For 7 crystals of four elements, maximum atomic spin moments were computed with r2SCAN, using VASP, and are collected below. No relaxation was part of these runs. The structures had already been relaxed with PBE+U. Mean atomic mass comes from the chemical formula, not from the calculations.

| crystal | structure | max. spin moment of an atom (μB) | mean atomic mass (u) |
|---|---|---|---|
| BaFeBO4 | Cccm | 3.9 | 38 |
| Na2Co2B2O7 | P-31c | 3.0 | 23 |
| RbKV2F10 | Pmc2_1 | 1.0 | 30 |
| HfCr4Sn5O15 | Cm | 2.8 | 49 |
| Ca3FeNiO6 | R-3c | 4.0 | 30 |
| V2MnO3F3 | Pmn2_1 | 4.3 | 29 |
| VFeGe2O6 | C2/c | 3.6 | 35 |

Plotted against each other, maximum atomic spin moment and mean atomic mass scatter without a clear trend in this set. Mean maximum atomic spin moment: 3.8 μB for the 3 crystals that contain iron, 2.8 μB for all others. Of all entries, V2MnO3F3 comes out with the largest maximum atomic spin moment (4.3 μB) and RbKV2F10 with the smallest maximum atomic spin moment (1.0 μB).